## Crystals of space group Pm-3m and their calculated minimum optical phonon frequency, shear modulus and lattice parameter a

Calculations with HSE06 in the unnamed code supply the minimum optical phonon frequency, shear modulus and lattice parameter a of 9 crystals of space group Pm-3m, and these values make up the table below. The mean atomic mass requires no calculation of the kind described above, since it is fixed by the formula.

```
crystal	min. optical phonon at Γ (cm⁻¹)	shear modulus (GPa)	a (Å)	mean atomic mass (u)
Lu3MgO	101.08	53.8	4.7224	113.0
HfTi3CN3	206.90	198.3	4.3245	47.0
Y3AlO	155.46	53.4	4.7130	61.9
Sc3CuO	116.68	81.3	4.3375	42.9
La3YO	95.19	27.8	5.1962	104.3
Y3InO	113.59	49.0	4.7661	79.5
ZrV3C4	188.42	211.6	4.2751	36.5
Y3GaO	105.22	51.2	4.6847	70.5
Sc3ZnO	146.99	84.8	4.3535	43.2
```

Of the crystals in the table, ZrV3C4 has the highest shear modulus, at 211.6 GPa, and La3YO the lowest, at 27.8 GPa. A larger lattice parameter a is generally accompanied by a lower shear modulus in this table. Consider, as a counterexample, Lu3MgO and Y3GaO. The lattice parameter a is 4.7224 Å for Lu3MgO and 4.6847 Å for Y3GaO, whereas the shear modulus is 53.8 GPa and 51.2 GPa, so the shear modulus of Lu3MgO is higher despite its larger lattice parameter a. The 4 crystals that contain yttrium have a mean shear modulus of 45.4 GPa, the others one of 126.0 GPa.